Lattice parameter c, Poisson's ratio, Young's modulus and longitudinal speed of sound across crystals of space group P2_1 that contain nitrogen

The table lists lattice parameter c, Poisson's ratio, Young's modulus and longitudinal speed of sound for 6 crystals of space group P2_1 that contain nitrogen. All values were calculated with MACE-MPA-0 in MACE 0.3.16.

```
crystal,c (Å),Poisson's ratio,Young's modulus (GPa),longitudinal speed of sound (km/s)
Zn3WN4,6.72,0.324,101.4,4.6
TiNbNO3,5.21,0.309,190.5,7.1
ZrNbNO3,5.39,0.298,213.4,7.0
HfNbNO3,5.35,0.298,207.5,5.9
HfSiN2O,5.96,0.247,81.1,4.3
SiGeN2O,5.45,0.199,165.6,7.1
```

Sorting by lattice parameter c roughly reverses the order by Young's modulus. The crystals with a larger lattice parameter c mostly show a lower Young's modulus. Compare ZrNbNO3 with TiNbNO3. The lattice parameter c of ZrNbNO3 is larger, at 5.39 Å against 5.21 Å. The Young's modulus of ZrNbNO3 is higher, at 213.4 GPa against 190.5 GPa. This breaks the trend. Whether each crystal can be made is not shown here. Some are purely hypothetical.